Comparison of minimum optical phonon frequency and effective hole mass across crystals of space group P4/nmm

All 16 crystals of space group P4/nmm in the table were calculated in VASP with PBEsol, and the minimum optical phonon frequency and effective hole mass given are the resulting values.

| crystal | min. optical phonon at Γ (cm⁻¹) | hole mass (mₑ) |
|---|---|---|
| YClO | 99 | 0.930 |
| NaMgAs | 90 | 0.253 |
| KNaSe | 86 | 2.442 |
| SrZnPF | 79 | 0.422 |
| LaTeF | 72 | 0.378 |
| RbNaS | 65 | 1.305 |
| BaCdAsF | 59 | 0.350 |
| SrAgTeF | 55 | 0.415 |
| KCaBi | 53 | 2.018 |
| CsNaS | 53 | 1.235 |
| CsKS | 45 | 1.620 |
| SrAgSF | 37 | 0.738 |
| Li2TiSiO5 | -34 | 1.497 |
| KCuTe | -38 | 0.315 |
| RbNaO | -101 | 2.837 |
| BaAuSF | -113 | 0.621 |

The minimum optical phonon frequency is highest for YClO and lowest for BaAuSF, at 99 cm⁻¹ and -113 cm⁻¹ respectively. There is no clear trend linking the minimum optical phonon frequency to the effective hole mass in this set.

Imaginary phonon frequencies are listed as negative numbers here. Where one appears, the structure is not stable in this form.